## Crystals of space group I-42d that contain phosphorus: lattice parameter c and refractive index at 589 nm

This table covers lattice parameter c and refractive index at 589 nm for 7 crystals of space group I-42d that contain phosphorus. The numbers come from calculations. They were run in VASP with PBEsol.

```
crystal    c (Å)  refractive index at 589 nm
GeSnP2    7.8844                         3.6
MgGeP2   10.5432                         4.4
ZnSnP2   11.2822                         4.4
MgSiP2   10.0770                         3.7
CuGeP2   10.4862                         2.6
MgPbP2   11.8554                         3.3
CdGeP2   10.8440                         4.3
```

The refractive index at 589 nm and the lattice parameter c show no clear relation in this table.